# Crystals of the CsCl type: density of states near the Fermi level and Fermi velocity

We calculate the density of states near the Fermi level and Fermi velocity of 8 crystals of the CsCl type with PW91, running Elk, and collect the results in this table. The crystal structures come from an earlier relaxation with PBEsol. We derive the mean atomic mass from the chemical formula, not from the calculations.

\begin{tabular}{lrrr}
\hline
crystal & DOS within 0.2 eV of the Fermi level (states/eV per atom) & mean atomic mass (u) & mean Fermi velocity (×10⁵ m/s) \\
\hline
HfPt & 0.796 & 187 & 6.198 \\
HfCo & 1.066 & 119 & 3.775 \\
TiCo & 0.996 & 53 & 3.297 \\
NbW & 0.570 & 138 & 8.438 \\
HfRu & 0.234 & 140 & 7.239 \\
LiAu & 0.245 & 102 & 8.810 \\
TaCo & 1.029 & 120 & 2.725 \\
NbCo & 0.850 & 76 & 3.507 \\
\hline
\end{tabular}

As a rule, though not without exceptions, the density of states near the Fermi level is lower where the Fermi velocity is higher. HfCo and TiCo run against this tendency: HfCo has the higher Fermi velocity (3.775 ×10⁵ m/s against 3.297 ×10⁵ m/s), yet its density of states near the Fermi level is higher (1.066 states/eV per atom against 0.996 states/eV per atom).